# Calculated density and mean nearest-neighbour distance for crystals that contain tantalum

This file covers 14 crystals that contain tantalum. Their density and mean nearest-neighbour distance are results of calculations with r2SCAN+SOC in the unnamed plane-wave code, not measured values.

| crystal | structure | density (g/cm³) | mean nearest-neighbour distance (Å) |
|---|---|---|---|
| LiTaO3 | R3c | 7.5 | 1.94 |
| K2TaNbO6 | P4/mmm | 5.8 | 2.16 |
| TaMoC2 | Pmm2 | 11.5 | 2.21 |
| TaSbS2 | P-6m2 | 7.3 | 2.55 |
| TaSi2 | P6_222 | 9.1 | 2.57 |
| ZrTa3Si2 | Fmm2 | 11.4 | 2.63 |
| Zr2TaGe2 | P4/mbm | 9.2 | 2.66 |
| TaNb2Ge6 | C222 | 9.2 | 2.66 |
| TaMoSi2Ge2 | I4_1md | 9.0 | 2.67 |
| Zr2TaGe6 | C222 | 8.5 | 2.72 |
| TaSiGe | I4mm | 10.2 | 2.72 |
| TaAg2Pt2 | Cm | 16.1 | 2.74 |
| Mg2TaPt3 | P4/mmm | 14.4 | 2.76 |
| Ta2GaMo | Heusler | 13.3 | 2.78 |

Values of the density lie between 5.8 g/cm³, for K2TaNbO6, and 16.1 g/cm³, for TaAg2Pt2. In general, a larger mean nearest-neighbour distance is accompanied by a higher density, with some exceptions. One case that departs from this is Zr2TaGe6, whose mean nearest-neighbour distance of 2.72 Å exceeds the 2.21 Å of TaMoC2, while its density of 8.5 g/cm³ is lower than the 11.5 g/cm³ of TaMoC2.